Below are maximum atomic spin moment and maximum gap near the Fermi level for 6 point defects in crystals that contain oxygen. The values were computed with HSE06+D4, using the unnamed plane-wave code. Before these calculations, all structures had been relaxed with PBE.

| crystal | crystal structure | defect | max. spin moment of an atom (μB) | max. gap near the Fermi level (eV) |
|---|---|---|---|---|
| Mg2SiO4 | spinel | Si vacancy, cell of 55 atoms | 0.75 | 4.2 |
| GaInO3 | R-3 | N-doped, cell of 40 atoms | 0.63 | 2.4 |
| Zn3CdO4 | Cm | Cd vacancy (site 2 of 2), cell of 31 atoms | 0.60 | 1.2 |
| La2O3 | P-3m1 | 11.1% P | 0.52 | 2.8 |
| Na6CuAuO4 | Cmmm | Cu vacancy, cell of 47 atoms | 0.49 | 1.8 |
| Mg3Zn2O5 | R-3m | Zn vacancy, cell of 39 atoms | 0.29 | 4.1 |

Maximum gap near the Fermi level ranges from 1.2 eV for the Cd vacancy in Zn3CdO4 to 4.2 eV for the Si vacancy in Mg2SiO4. Sorting by maximum gap near the Fermi level gives no clear pattern in maximum atomic spin moment.